# Table of maximum shift of a host atom, outward shift of the neighbours, maximum atomic spin moment and maximum gap near the Fermi level for scandium vacancies in crystals that contain nitrogen

Calculations with PBE in the unnamed plane-wave code were carried out for 7 scandium vacancies in crystals that contain nitrogen, and the resulting maximum shift of a host atom, outward shift of the neighbours, maximum atomic spin moment and maximum gap near the Fermi level are collected in the table.

| crystal | crystal structure | defect | max. shift of a host atom (Å) | mean outward shift of neighbours (Å) | max. spin moment of an atom (μB) | max. gap near the Fermi level (eV) |
|---|---|---|---|---|---|---|
| Y2Sc3N5 | I4/mmm | Sc vacancy (site 2 of 2), cell of 49 atoms | 0.3 | 0.219 | 0.1 | 0.314 |
| ScN | rock salt | Sc vacancy, cell of 31 atoms | 0.1 | 0.129 | 0.1 | 0.403 |
| Sc3Al2GaN6 | R3 | Sc vacancy, cell of 23 atoms | 0.2 | 0.057 | 0.5 | 1.560 |
| ScAlN2 | Pmn2_1 | Sc vacancy, cell of 31 atoms | 0.3 | 0.165 | 0.5 | 2.017 |
| Sc3AlGa2N6 | Cm | Sc vacancy (site 1 of 3), cell of 35 atoms | 0.3 | 0.157 | 0.6 | 1.574 |
| YSc2Al2InN6 | P1 | Sc vacancy (site 2 of 2), cell of 35 atoms | 0.5 | 0.326 | 0.5 | 1.889 |
| YSc4N5 | C2/m | Sc vacancy (site 2 of 2), cell of 49 atoms | 0.2 | 0.178 | 0.2 | 0.422 |

A larger maximum atomic spin moment mostly goes together with a larger maximum gap near the Fermi level in this table. A counterexample is given by the Sc vacancy in Sc3AlGa2N6 and the Sc vacancy in ScAlN2. Although the Sc vacancy in Sc3AlGa2N6 has the larger maximum atomic spin moment (0.6 μB against 0.5 μB), a smaller maximum gap near the Fermi level is obtained for it (1.574 eV against 2.017 eV). A mean maximum gap near the Fermi level of 1.760 eV is obtained for the 4 crystals that contain aluminium, compared with 0.380 eV for the others.